For 8 crystals of two elements, we calculated the shear modulus, longitudinal speed of sound, bulk modulus and Poisson's ratio with Tersoff as implemented in LAMMPS.

| crystal | structure | shear modulus (GPa) | longitudinal speed of sound (km/s) | bulk modulus (GPa) | Poisson's ratio |
|---|---|---|---|---|---|
| GaAs | zinc blende | 38.6 | 4.8 | 73.50 | 0.28 |
| Si13Ge | R3m | 52.4 | 8.0 | 96.08 | 0.27 |
| Si9Ge | R3m | 52.7 | 7.9 | 95.40 | 0.27 |
| Si9Ge | Cm | 52.7 | 7.9 | 95.40 | 0.27 |
| Si11Ge3 | R3m | 53.2 | 7.3 | 92.64 | 0.26 |
| SiGe | P-3m1 | 55.5 | 6.4 | 86.17 | 0.23 |
| Si5Ge7 | Cm | 56.4 | 6.2 | 84.43 | 0.23 |
| SiC | P6_3mc | 182.4 | 12.1 | 224.32 | 0.18 |

The highest longitudinal speed of sound in the table belongs to SiC, at 12.1 km/s, and the lowest longitudinal speed of sound to GaAs, at 4.8 km/s.